Here are 9 point defects in crystals that contain thorium with their defect formation energy and gap between filled and empty levels, all calculated with r2SCAN in VASP 6.6.1.

| crystal | crystal structure | defect | defect formation energy (eV) | gap between filled and empty levels (eV) |
|---|---|---|---|---|
| ThSeO | P4/nmm | O vacancy, cell of 23 atoms | 6.51 | 0.700 |
| ThSiO4 | I4_1/amd | O vacancy, cell of 35 atoms | 6.37 | 3.192 |
| Th2SeN2 | I4/mmm | N vacancy, cell of 24 atoms | 4.57 | 0.000 |
| ThNa2F6 | P-62m | O interstitial, cell of 28 atoms | 2.42 | 4.247 |
| ThSO | P4/nmm | Cu interstitial, cell of 25 atoms | 2.23 | 0.000 |
| Th2SiGeO8 | I-4m2 | O interstitial, cell of 49 atoms | 1.44 | 4.954 |
| ThCs2Cl6 | P-3m1 | Cl interstitial, cell of 28 atoms | 1.32 | 0.000 |
| ThCl4 | I4_1/amd | Th vacancy, cell of 29 atoms | 1.10 | 2.056 |
| ThHf2O6 | P-31m | Li interstitial, cell of 28 atoms | 0.91 | 0.000 |

In this table, the defect formation energy does not follow the gap between filled and empty levels in any clear way. The defect formation energy ranges from 0.91 eV for the Li interstitial in ThHf2O6 up to 6.51 eV for the O vacancy in ThSeO.

The defects are neutral, and their energies refer to atoms exchanged with the pure elements.